## Crystals of space group P4mm: band gaps

Below are 10 crystals of space group P4mm. The columns give their band gaps. These values come from AM05 calculations in Quantum ESPRESSO. Before these calculations, the structures had been relaxed with PBEsol. The mean atomic mass is not a calculated result. It follows from the formula.

```
crystal     band gap (eV)  mean atomic mass (u)
TaNbP2O10             3.2                 35.41
BaSrTi2O6             1.8                 41.67
Ba3ZrTi2O9            1.8                 49.53
Ba2ZrTiO6             2.4                 50.97
HfNb5CN5              0.0                 60.42
PbTiO3                1.7                 60.61
ZrNbPb2O6             0.0                 69.45
HfPbO3                2.2                 86.74
Co3Cu3Pt2             0.0                 94.70
In2BiP                0.0                117.40
```

HfNb5CN5 has a mean atomic mass of 60.42 u, and PbTiO3 one of 60.61 u. These are nearly equal. The band gap is 0.0 eV for HfNb5CN5 but 1.7 eV for PbTiO3. Crystals with a higher mean atomic mass mostly have a smaller band gap. This is a tendency, not a strict rule.

HfPbO3 and HfNb5CN5 go against this tendency. HfPbO3 has the higher mean atomic mass, 86.74 u against 60.42 u. Yet its band gap is larger, 2.2 eV against 0.0 eV. Compare also Ba2ZrTiO6 with BaSrTi2O6. The mean atomic mass is higher for Ba2ZrTiO6, at 50.97 u against 41.67 u. The band gap does not follow. For Ba2ZrTiO6 it is 2.4 eV, and for BaSrTi2O6 it is 1.8 eV, so it is larger for Ba2ZrTiO6. 7 crystals contain oxygen. Their mean band gap is 1.9 eV. The mean for the others is 0.0 eV.

Not all of these crystals are known to be makeable. Calculations like these cannot decide that. Some exist only on paper.